Calculated density of states near the Fermi level and mean nearest-neighbour distance of crystals that contain lanthanum

Using the unnamed code with r2SCAN, we computed the density of states near the Fermi level and mean nearest-neighbour distance for a set of 8 crystals that contain lanthanum, listed in the table that follows.

| crystal | DOS within 0.2 eV of the Fermi level (states/eV per atom) | mean nearest-neighbour distance (Å) |
|---|---|---|
| CaLaTi2O6 (Fm-3m) | 0.256 | 2.11 |
| LaCo2B2 (I4/mmm) | 0.402 | 2.19 |
| LaNi2P2 (I4/mmm) | 0.391 | 2.45 |
| LaSi2 (I4/mmm) | 0.375 | 2.47 |
| LaGa3Pd2 (P6/mmm) | 0.383 | 2.74 |
| La3InO (Pm-3m) | 0.628 | 2.75 |
| LaInRh (P-62m) | 0.726 | 2.92 |
| LaZn3 (Cu3Au type) | 0.930 | 3.14 |

The mean nearest-neighbour distance spans from 2.11 Å for CaLaTi2O6 up to 3.14 Å for LaZn3. Sorting the table by density of states near the Fermi level shows that the mean nearest-neighbour distance mostly increases along with it, in the sense that a higher density of states near the Fermi level tends to go with a larger mean nearest-neighbour distance. Compare LaCo2B2 with LaSi2: the density of states near the Fermi level is higher for LaCo2B2 (0.402 states/eV per atom against 0.375 states/eV per atom), while the mean nearest-neighbour distance is smaller (2.19 Å against 2.47 Å).